Listed here are 16 crystals that contain aluminium with their volumes per atom, calculated with PBEsol in the unnamed code. The mean atomic mass follows directly from the formula and was not calculated.

| crystal | structure | volume per atom (Å³) | mean atomic mass (u) |
|---|---|---|---|
| Al2Ga3InSb6 | Cm | 29.706 | 92.4 |
| AlGa3Sb3P | R3m | 26.355 | 79.1 |
| Al3BiAs2 | I-4m2 | 25.577 | 73.3 |
| Sr4Al3GaGe4 | P-6m2 | 24.601 | 66.0 |
| Al4SbP3 | Cm | 22.366 | 40.3 |
| CaAlGe | P-6m2 | 22.226 | 46.6 |
| AlGa5AsP5 | Cm | 20.758 | 50.4 |
| Al5As2P2N | R3m | 19.211 | 36.1 |
| Sc2AlGa3 | R-3m | 17.035 | 54.3 |
| TiAl5 | R-3c | 15.978 | 30.5 |
| TiAl2Ru | F-43m | 14.161 | 50.7 |
| Al3InN4 | Amm2 | 11.644 | 31.5 |
| AlBPN | Pmm2 | 11.075 | 20.7 |
| AlGa2N3 | I-4m2 | 11.071 | 34.7 |
| Al2CoNi5 | I4/mmm | 10.916 | 50.8 |
| AlGa2BN4 | P3m1 | 9.809 | 29.2 |

Where the mean atomic mass is higher, the volume per atom is usually larger too. Al2CoNi5 and Al5As2P2N go against this tendency. The mean atomic mass of Al2CoNi5 is higher (50.8 u against 36.1 u), yet its volume per atom is smaller (10.916 Å³ against 19.211 Å³). At 29.706 Å³, the volume per atom of Al2Ga3InSb6 is the largest in the set. The volume per atom of AlGa2BN4 is the smallest, at 9.809 Å³.